### Density and mean nearest-neighbour distance for a set of crystals that contain tin

Calculations with VASP at the PBEsol level furnish the density and mean nearest-neighbour distance of the 11 crystals that contain tin collected in the following table. The mean atomic mass is not a result of the calculations but follows directly from the chemical formula. The calculations leave open whether every crystal considered here can be produced, and certain of them are known only as hypothetical structures.

\begin{tabular}{lrrr}
\hline
crystal & density (g/cm³) & mean nearest-neighbour distance (Å) & mean atomic mass (u) \\
\hline
HoAuSn (half-Heusler) & 10.8 & 2.8879 & 160.20 \\
LuNi4Sn (F-43m) & 10.7 & 2.5741 & 88.08 \\
MgHfZnSnO6 (R3) & 7.1 & 2.0141 & 48.29 \\
ZrCo2SnH6 (Amm2) & 6.6 & 1.7186 & 33.38 \\
Sn5TeSe4 (C2/m) & 6.3 & 2.9676 & 103.70 \\
SiGeSn2O8 (Imm2) & 6.2 & 1.8623 & 38.84 \\
Ge2Sn4Se3S3 (P2/m) & 5.6 & 2.8358 & 79.43 \\
Ca3Zr3Sn2C2 (P-4m2) & 5.3 & 2.5003 & 65.53 \\
GeSnTe3S (P1) & 5.3 & 2.4712 & 101.03 \\
Zr3SnO8 (Cm) & 4.9 & 2.0013 & 43.36 \\
Si7Sn3 (I-4m2) & 3.9 & 2.4613 & 55.27 \\
\hline
\end{tabular}

There is a general tendency for the mean atomic mass to be higher in those crystals whose mean nearest-neighbour distance is larger. Compare Ge2Sn4Se3S3 with GeSnTe3S. With 2.8358 Å against 2.4712 Å, Ge2Sn4Se3S3 has a larger mean nearest-neighbour distance, yet its mean atomic mass of 79.43 u is lower than the 101.03 u of GeSnTe3S. The mean nearest-neighbour distance is largest for Sn5TeSe4, with 2.9676 Å, and smallest for ZrCo2SnH6, with 1.7186 Å.